Here are gap between filled and empty levels and outward shift of the neighbours for 16 selenium vacancies in crystals that contain selenium. All values come from PBEsol calculations run in GPAW.

```
crystal,crystal structure,defect,gap between filled and empty levels (eV),mean outward shift of neighbours (Å)
AlHSe2,Pnma,"Se vacancy (3-fold site), cell of 31 atoms",2.155,-1.72
Mn2TeSe,R-3m,"Se vacancy, cell of 27 atoms",0.000,-0.74
Ge3TeSeS,P3m1,"Se vacancy, cell of 23 atoms",0.300,-0.22
Pb4TeSeS2,C2/m,"Se vacancy, cell of 31 atoms",0.275,-0.05
Ge2SnTe2Se,P3m1,"Se vacancy, cell of 23 atoms",0.000,-0.23
GeSe,R3m,"Se vacancy, cell of 31 atoms",0.266,-0.20
SnPbSe2,P4/mmm,"Se vacancy (next to 2 Pb and 4 Sn), cell of 31 atoms",0.000,-0.09
BiSbTeSe2,–,"Se vacancy (next to 2 Bi and 1 Sb), sheet, cell of 19 atoms",0.387,-0.06
BiSb3Te2Se4,–,"Se vacancy (site 1 of 4), sheet, cell of 19 atoms",0.270,-0.03
Ga2Se3,Cc,"Se vacancy (site 3 of 3), cell of 29 atoms",1.300,-0.11
TiSe2,–,"Se vacancy, sheet, cell of 35 atoms",0.000,0.37
SnPb2Se3,P2/m,"Se vacancy (site 2 of 4), cell of 23 atoms",0.000,-0.10
TiSeS,–,"Se vacancy, sheet, cell of 35 atoms",0.000,0.33
BeSe,zinc blende,"Se vacancy, cell of 53 atoms",1.977,-0.17
Bi3SbSe6,–,"Se vacancy (site 1 of 6), sheet, cell of 19 atoms",0.400,-0.07
Ga5CuSe8,P-42m,"Se vacancy (next to 3 Ga), cell of 27 atoms",0.042,-0.35
```

In this table, gap between filled and empty levels and outward shift of the neighbours don't show any clear relation.